# Calculated lattice parameter a, density of states near the Fermi level and minimum optical phonon frequency for a set of crystals of space group Pm-3n

Using r2SCAN within the unnamed code, we calculated the lattice parameter a, density of states near the Fermi level and minimum optical phonon frequency of 17 crystals of space group Pm-3n. The results are collected in the table.

\begin{tabular}{lrrr}
\hline
crystal & a (Å) & DOS within 0.2 eV of the Fermi level (states/eV per atom) & min. optical phonon at Γ (cm⁻¹) \\
\hline
Ta3Sb & 5.269 & 0.3 & 90 \\
MgTa3 & 5.261 & 1.2 & 34 \\
Ta3Au & 5.210 & 1.4 & 78 \\
Nb3Ir & 5.151 & 0.6 & 113 \\
Ta3Si & 5.098 & 1.0 & -31 \\
TiMo3 & 5.024 & 0.9 & 124 \\
AgMo3 & 5.017 & 0.8 & 101 \\
Ti3Ir & 4.995 & 1.3 & 98 \\
V3Pb & 4.991 & 1.3 & 67 \\
AlW3 & 4.971 & 0.4 & 129 \\
OsMo3 & 4.969 & 1.0 & 88 \\
OsRe3 & 4.904 & 0.8 & 61 \\
Re3Ge & 4.894 & 0.9 & -68 \\
Mo3Si & 4.885 & 0.5 & 147 \\
V3Pt & 4.783 & 1.3 & 96 \\
V3Si & 4.677 & 1.4 & 84 \\
Cr3Si & 4.480 & 0.6 & 222 \\
\hline
\end{tabular}

For the crystals listed, the lattice parameter a shows no evident dependence on the minimum optical phonon frequency. The table reports phonon frequencies, with negative values standing for imaginary ones. Such frequencies indicate an instability of the structure in the form considered.